Band gaps in crystals that contain bromine

Using the unnamed code and the r2SCAN method, we computed the band gaps for 14 crystals that contain bromine, and the table gathers them in one place. One column is different in kind: the mean atomic mass is simply worked out from the formula of each crystal.

| crystal | band gap (eV) | mean atomic mass (u) |
|---|---|---|
| MnBr3 (ReO3 type) | 0.00 | 74 |
| GeBr (CsCl type) | 0.00 | 76 |
| Tl2Br3 (P-3m1) | 0.00 | 130 |
| K3Br (Cu3Au type) | 0.00 | 49 |
| TiBr3 (P-1) | 0.59 | 72 |
| HgBr2 (rutile) | 1.23 | 120 |
| NiBr2 (R-3m) | 1.74 | 73 |
| K2TeBr6 (Fm-3m) | 2.13 | 76 |
| K3SBr (Pm-3m) | 2.15 | 46 |
| TlBr (CsCl type) | 2.35 | 142 |
| CdBr2 (P6_3mc) | 3.52 | 91 |
| BaBr2 (Pnma) | 4.81 | 99 |
| MgBr2 (CdI2 type) | 5.11 | 61 |
| SrBr2 (Pnma) | 5.15 | 82 |

Knowing the band gap of a crystal here tells us little about its mean atomic mass.